## Computed mean nearest-neighbour distance, longitudinal speed of sound and bulk modulus for crystals of space group Pmm2

Below are 12 crystals of space group Pmm2 with their mean nearest-neighbour distance, longitudinal speed of sound and bulk modulus. All values were calculated with PET-OMAD-S+D3(BJ) in UPET.

```
crystal   mean nearest-neighbour distance (Å)  longitudinal speed of sound (km/s)  bulk modulus (GPa)
AlIn3N4                                2.0130                                 6.0              152.75
MgZn5S6                                2.3079                                 5.4               77.16
MgZn5Se6                               2.4238                                 4.3               64.14
GaInAsP                                2.4240                                 4.6               69.31
AlInAsP                                2.4266                                 5.1               71.83
GaInAs2                                2.4832                                 4.3               62.67
Zn4Te3Se                               2.5093                                 3.9               57.29
AlIn3As4                               2.5215                                 4.3               61.76
MgZn5Te6                               2.6097                                 3.8               51.09
Mg4Te3Se                               2.6502                                 3.7               39.79
Cd4Te3Se                               2.6934                                 3.3               47.67
AlIn3Sb4                               2.7115                                 3.7               49.17
```

Of all the crystals here, AlIn3N4 has the highest longitudinal speed of sound (6.0 km/s) and Cd4Te3Se the lowest (3.3 km/s). The table suggests that the longitudinal speed of sound tends to be higher in crystals whose bulk modulus is higher, at least as a rule. Cd4Te3Se goes against this: its bulk modulus is higher than that of Mg4Te3Se (47.67 GPa against 39.79 GPa), yet its longitudinal speed of sound is lower (3.3 km/s against 3.7 km/s). Split the table into the 4 crystals that contain tellurium and the rest, and the mean longitudinal speed of sound is 3.7 km/s in the first group and 4.7 km/s in the second.